This report covers 19 crystals that contain indium. Their mean nearest-neighbour distance and density were obtained from PET-OMat-S calculations carried out in UPET and are given in the following table. The column for mean atomic mass requires no calculation, since it is determined by the formula.

```
crystal       structure  mean nearest-neighbour distance (Å)  mean atomic mass (u)  density (g/cm³)
NaInPtPb          F-43m                                 3.03                135.02           10.482
GaIn3Sb4           Amm2                                 2.79                112.65            5.354
In2Sb2Te4SeS       Imm2                                 2.97                109.46            6.171
Cs2InAuBr6        Fm-3m                                 3.01                105.70            5.010
In8Ge2Sb4SeS       Amm2                                 2.73                103.87            5.172
Ga3InSb4           P3m1                                 2.72                101.38            5.312
In4SbAs2P            Cm                                 2.65                 95.23            5.189
In6As4PN           Pmm2                                 2.49                 86.13            5.418
GaInSbP            Pmm2                                 2.56                 84.32            4.972
MgZrInRu           P4mm                                 2.84                 82.85            7.076
Al2In4As5P           P1                                 2.51                 76.57            4.737
In8AsP7              R3                                 2.56                 75.64            5.133
AlGaIn2As3P          Pm                                 2.48                 72.76            4.699
ScIn7N8            C2/m                                 2.33                 60.05            7.740
InBAsP             P3m1                                 2.16                 57.88            4.854
AlGa6InAs2P6         P1                                 2.40                 55.99            4.186
Na3In2Cl5          C2/m                                 2.87                 47.59            2.898
Al2GaInP4            P1                                 2.40                 45.30            3.396
Sc2Al3InN6         P31m                                 1.96                 30.81            3.992
```

A higher mean atomic mass is, for the most part, accompanied by a higher density. Cs2InAuBr6 and ScIn7N8 form an exception: the higher mean atomic mass belongs to Cs2InAuBr6 (105.70 u, compared with 60.05 u), whereas its density (5.010 g/cm³) is lower than that of ScIn7N8 (7.740 g/cm³). Although the atoms of Cs2InAuBr6 are heavier, it is the less dense of the two because they take up more room, with a volume per atom of 35.036 Å³ against 12.882 Å³ for ScIn7N8. For the 5 entries that contain aluminium, the mean density amounts to 4.202 g/cm³, as against 5.770 g/cm³ for the remainder. Whether every one of these crystals can be prepared is not shown by calculations of this kind, and some exist only on paper.